Here are 11 crystals that contain caesium, with their maximum atomic spin moment and band gap on the k-point mesh as calculated with r2SCAN using VASP 6.6.1. The structures themselves come from an earlier relaxation with PBE+U. Gaps under 0.1 eV are given as zero. The mean atomic mass is not a result of the calculations. It follows directly from the chemical formula.

| crystal | structure | max. spin moment of an atom (μB) | mean atomic mass (u) | gap on the k-point mesh (eV) |
|---|---|---|---|---|
| Cs3RbFe2O5 | C2/c | 3.9 | 61.44 | 2.3 |
| CsVF4 | Pmmn | 1.9 | 43.31 | 0.9 |
| Cs2RbMnF6 | I4/mmm | 3.7 | 52.02 | 0.9 |
| Cs3CoCuO4 | Cmcm | 1.7 | 65.02 | 0.8 |
| Cs4Mn3CdF12 | R-3m | 4.6 | 51.84 | 2.5 |
| CsCoSn3O8 | Cm | 3.1 | 52.00 | 0.5 |
| Cs2KMn2F7 | I4/mmm | 4.6 | 45.65 | 3.6 |
| Cs2Na4Ni2O5 | P4_2/mnm | 1.4 | 42.70 | 0.9 |
| Cs3Zn2CoF9 | P6_3/mmc | 2.8 | 50.63 | 1.9 |
| CsRb2CoF6 | P-1 | 3.2 | 47.68 | 1.1 |
| CsVSe2O6 | Cc | 1.9 | 43.78 | 0.7 |

By and large, the larger the band gap on the k-point mesh, the larger the maximum atomic spin moment. Not every pair fits. With a band gap on the k-point mesh of 0.9 eV, Cs2Na4Ni2O5 is ahead of CsCoSn3O8 at 0.5 eV, but its maximum atomic spin moment of 1.4 μB is smaller than the 3.1 μB of CsCoSn3O8. Also at odds with the tendency are Cs3Zn2CoF9 and Cs2RbMnF6. Of the two, Cs3Zn2CoF9 has the larger band gap on the k-point mesh, at 1.9 eV against 0.9 eV for Cs2RbMnF6, and yet its maximum atomic spin moment of 2.8 μB is smaller than the 3.7 μB of Cs2RbMnF6. The 3 crystals that contain manganese have a mean band gap on the k-point mesh of 2.3 eV, the others one of 1.1 eV. Cs2KMn2F7 tops the list for band gap on the k-point mesh with 3.6 eV, while CsCoSn3O8 comes last with 0.5 eV.

Not every crystal listed here is guaranteed to be makeable. Calculations of this kind cannot settle that, and some exist only on paper.